The table gives calculated values of the minimum direct gap, electron affinity and ionisation energy for 10 single layers. The calculations were done in VASP 6.6.1 with HSE03. For the relaxation of the crystal structures, PBE+D3(BJ) was used, a different method from the one behind these values.

| crystal | minimum direct gap (eV) | electron affinity (eV) | ionisation energy (eV) |
|---|---|---|---|
| Sb2S3 | 1.776 | 4.7 | 6.4 |
| Y2Se3 | 3.155 | 4.5 | 7.2 |
| Sb2Se3 | 1.226 | 4.3 | 5.5 |
| BiSbTe3 | 1.258 | 4.2 | 5.3 |
| GaInSeS | 2.057 | 4.2 | 6.3 |
| BiSb7Te12 | 1.080 | 4.1 | 5.1 |
| Sb2Te3 | 1.094 | 4.0 | 5.0 |
| WS2 | 2.259 | 3.7 | 6.0 |
| InTe | 2.183 | 3.7 | 5.8 |
| PbI2 | 3.478 | 3.6 | 6.8 |

Of the crystals in the table, Y2Se3 has the highest ionisation energy, at 7.2 eV, and Sb2Te3 has the lowest ionisation energy, at 5.0 eV. There is a general tendency for the minimum direct gap and the ionisation energy to rise together, so a larger minimum direct gap usually comes with a higher ionisation energy.

WS2 departs from this tendency: its minimum direct gap is larger than that of Sb2S3 (2.259 eV against 1.776 eV), yet its ionisation energy is lower (6.0 eV against 6.4 eV). If the table is split, the 4 crystals that contain tellurium give a mean ionisation energy of 5.3 eV, and the remaining crystals give 6.4 eV.